## Calculated mean nearest-neighbour distance and density for crystals that contain platinum

The following 10 crystals that contain platinum were calculated with PBEsol in VASP. The table gives their mean nearest-neighbour distance and density. The mean atomic mass is computed from the formula and is not an output of the calculations.

| crystal | structure | mean nearest-neighbour distance (Å) | density (g/cm³) | mean atomic mass (u) |
|---|---|---|---|---|
| Ta3Pt4 | I4/mmm | 2.71 | 19.35 | 189 |
| PtIr | P-6m2 | 2.71 | 21.97 | 194 |
| Fe2PdPt | C2/m | 2.64 | 12.83 | 103 |
| Nb6InPt | Pm-3 | 2.61 | 10.31 | 108 |
| Fe2Ni3Pd2Pt | Pmm2 | 2.55 | 11.61 | 87 |
| NiPtTe2 | R3m | 2.53 | 10.15 | 127 |
| Mn3Ni7PdPt | Pmmm | 2.49 | 10.40 | 73 |
| PtTeS | F-43m | 2.48 | 7.97 | 118 |
| ZrCo6PtGe5 | P-6m2 | 2.44 | 9.93 | 77 |
| ZrPtPb3O7 | I4mm | 2.14 | 9.81 | 85 |

The density ranges from 7.97 g/cm³ for PtTeS to 21.97 g/cm³ for PtIr. There is a positive tendency: where the density is higher, the mean nearest-neighbour distance is usually larger. Fe2Ni3Pd2Pt is an exception to this: its density is higher than that of Nb6InPt (11.61 g/cm³ against 10.31 g/cm³), yet its mean nearest-neighbour distance is smaller (2.55 Å against 2.61 Å).